This table gathers calculated values of mean nearest-neighbour distance and density of states near the Fermi level for 8 crystals of space group P-6m2 that contain nitrogen. The calculations used AM05 and were run in VASP. Mean atomic masses are taken from the chemical formulas rather than from the calculations.

```
crystal    mean nearest-neighbour distance (Å)  DOS within 0.2 eV of the Fermi level (states/eV per atom)  mean atomic mass (u)
ZrVN2                                     2.13                                                      0.486                 42.55
W2MoN3                                    2.16                                                      0.515                 84.28
W3MoN4                                    2.17                                                      0.484                 87.94
ZrTiN2                                    2.17                                                      0.274                 41.78
Nb4MoC2N3                                 2.20                                                      0.343                 53.36
Nb4WC2N3                                  2.20                                                      0.344                 62.15
TaNb4C2N3                                 2.21                                                      0.428                 61.86
ZrHfN2                                    2.25                                                      0.258                 74.43
```

Among these crystals, W2MoN3 has the highest density of states near the Fermi level (0.515 states/eV per atom) and ZrHfN2 the lowest (0.258 states/eV per atom). As a general tendency, the density of states near the Fermi level is lower in crystals whose mean nearest-neighbour distance is larger. For TaNb4C2N3 and ZrTiN2 the pattern is reversed: TaNb4C2N3 leads in mean nearest-neighbour distance (2.21 Å against 2.17 Å), yet its density of states near the Fermi level is higher (0.428 states/eV per atom against 0.274 states/eV per atom). The mean density of states near the Fermi level comes to 0.448 states/eV per atom across the 3 crystals that contain tungsten, and to 0.358 states/eV per atom across the others. These results do not tell us if every crystal listed can be made. Some exist only on paper.